Calculations with PBEsol in Quantum ESPRESSO were carried out for 9 crystals of space group P4/mmm, and the resulting bulk modulus and formation energy are tabulated below.

```json
[
  {"crystal": "BaSrF4", "bulk modulus (GPa)": 66, "formation energy (eV/atom)": -3.9118},
  {"crystal": "Ca2ZrTiO6", "bulk modulus (GPa)": 177, "formation energy (eV/atom)": -3.1876},
  {"crystal": "SrCa2AsBr3", "bulk modulus (GPa)": 36, "formation energy (eV/atom)": -1.8989},
  {"crystal": "Al4CoPtRu2", "bulk modulus (GPa)": 208, "formation energy (eV/atom)": -0.7413},
  {"crystal": "NbNi2Rh", "bulk modulus (GPa)": 249, "formation energy (eV/atom)": -0.3900},
  {"crystal": "GeSnTe2", "bulk modulus (GPa)": 52, "formation energy (eV/atom)": -0.1590},
  {"crystal": "CuAu", "bulk modulus (GPa)": 175, "formation energy (eV/atom)": -0.0575},
  {"crystal": "AlAg", "bulk modulus (GPa)": 104, "formation energy (eV/atom)": -0.0358},
  {"crystal": "Ta2Cu", "bulk modulus (GPa)": 175, "formation energy (eV/atom)": 0.6833}
]
```

The formation energy ranges from -3.9118 eV/atom for BaSrF4 to 0.6833 eV/atom for Ta2Cu. No clear relation between the bulk modulus and the formation energy is seen in this table. A similar bulk modulus does not imply a similar formation energy: Ca2ZrTiO6 and Ta2Cu have 177 GPa and 175 GPa but -3.1876 eV/atom and 0.6833 eV/atom.

No statement on whether these crystals can be made is implied by the calculations. Some of them have not been made and exist only on paper.